For 15 films with (11-20) faces, band gap, electron affinity and ionisation energy were calculated with HSE06@PBE using GPAW 26.7.0. The results are listed below. All structures had been relaxed with PBEsol before these calculations.

| crystal | crystal structure | film | band gap (eV) | electron affinity (eV) | ionisation energy (eV) |
|---|---|---|---|---|---|
| MgCd2AsP(11-20) | P3m1 | 8.4 Å | 0.638 | 4.104 | 4.7 |
| Pb3TeSeS(11-20) | P3m1 | 10.9 Å | 1.014 | 3.821 | 4.8 |
| GeSnTeS(11-20) | R3m | 4.2 Å | 1.555 | 3.612 | 5.2 |
| MgCdTeS(11-20) | – | 8 Å, Te at the surface | 2.095 | 3.406 | 5.5 |
| SnC(11-20) | wurtzite | 3.6 Å, H-capped | 4.575 | 1.418 | 6.0 |
| GaInN2(11-20) | P3m1 | 10.1 Å | 1.624 | 4.447 | 6.1 |
| AlN(11-20) | wurtzite | 4.7 Å | 3.294 | 2.958 | 6.3 |
| ZnSiN2(11-20) | R3m | 9.2 Å | 2.573 | 3.811 | 6.4 |
| ZnCd3Se4(11-20) | P3m1 | 4.2 Å | 3.117 | 3.424 | 6.5 |
| LiNbS3(11-20) | R-3 | 12.3 Å | 2.030 | 4.765 | 6.8 |
| Zn2CdHgS4(11-20) | P3m1 | 3.9 Å | 3.455 | 3.407 | 6.9 |
| CdZnS2(11-20) | – | 8 Å, S at the surface | 3.212 | 3.658 | 6.9 |
| BaTaSbO6(11-20) | P312 | 5.4 Å | 4.407 | 3.272 | 7.7 |
| SrCaF4(11-20) | R-3m | 7.9 Å | 7.632 | 0.831 | 8.5 |
| CsBiF6(11-20) | – | 8 Å, F at the surface | 5.574 | 5.977 | 11.6 |

Band gap is largest for SrCaF4(11-20) (7.632 eV) and smallest for MgCd2AsP(11-20) (0.638 eV). The table shows a tendency for band gap to be larger where ionisation energy is higher.

An exception: LiNbS3(11-20) has an ionisation energy of 6.8 eV against 6.0 eV for SnC(11-20), so the higher value, but a band gap of 2.030 eV against 4.575 eV, which is smaller. Mean band gap is 1.555 eV for the 3 crystals that contain tellurium and 3.511 eV for the rest. For SnC(11-20) and GaInN2(11-20), ionisation energy is nearly equal at 6.0 eV and 6.1 eV, while band gap differs clearly, 4.575 eV against 1.624 eV.